Computed with PBE (Quantum ESPRESSO): densities of states at the Fermi level for 9 crystals that contain silicon. Geometries come from an earlier relaxation with PBEsol. Mean atomic masses are from the formulas, not from the runs.

\begin{tabular}{lrrr}
\hline
crystal & structure & mean atomic mass (u) & DOS at the Fermi level (states/eV per atom) \\
\hline
AuSi4 & Ccce & 62 & 0.403 \\
NiSi & Pnma & 43 & 0.262 \\
HfSi2 & Fddd & 78 & 0.299 \\
NiPtSiGe & Pmn2\_1 & 89 & 0.287 \\
NiPtSiGe & P2\_1 & 89 & 0.386 \\
TaSi2 & Fddd & 79 & 0.309 \\
PdPtSiGe & Pm & 101 & 0.256 \\
NiSiN2 & P3m1 & 29 & 0.606 \\
CoNi2Si6 & Immm & 38 & 0.144 \\
\hline
\end{tabular}

At 0.606 states/eV per atom, the density of states at the Fermi level of NiSiN2 is the highest here. The density of states at the Fermi level of CoNi2Si6, 0.144 states/eV per atom, is the lowest. Here the mean atomic mass and the density of states at the Fermi level look unrelated.